Here are 9 crystals of space group Pa-3, with their volume per atom and density as calculated with LDA using GPAW 26.7.0. Of all the numbers in the table, only the mean atomic mass is fixed by the formula instead of calculated.

| crystal | mean atomic mass (u) | volume per atom (Å³) | density (g/cm³) |
|---|---|---|---|
| SiO2 | 20.0 | 7.269 | 4.575 |
| CoP2 | 40.3 | 12.692 | 5.272 |
| GeS2 | 45.6 | 17.230 | 4.393 |
| PbO2 | 79.7 | 12.449 | 10.635 |
| WS2 | 82.7 | 16.329 | 8.405 |
| PtP2 | 85.7 | 15.178 | 9.373 |
| PtS2 | 86.4 | 16.076 | 8.925 |
| InAs | 94.9 | 24.655 | 6.389 |
| HfTe2 | 144.6 | 27.902 | 8.604 |

As a rule, mean atomic mass and volume per atom rise together in this table. The tendency has exceptions, among them PtP2 and GeS2. Although the mean atomic mass of PtP2 is higher, at 85.7 u against 45.6 u, its volume per atom is smaller: 15.178 Å³ against 17.230 Å³. Looking at volume per atom alone, HfTe2 leads with 27.902 Å³, and SiO2 trails with 7.269 Å³.

Measured volumes are usually a bit larger than those from LDA, so its densities tend to be slightly high.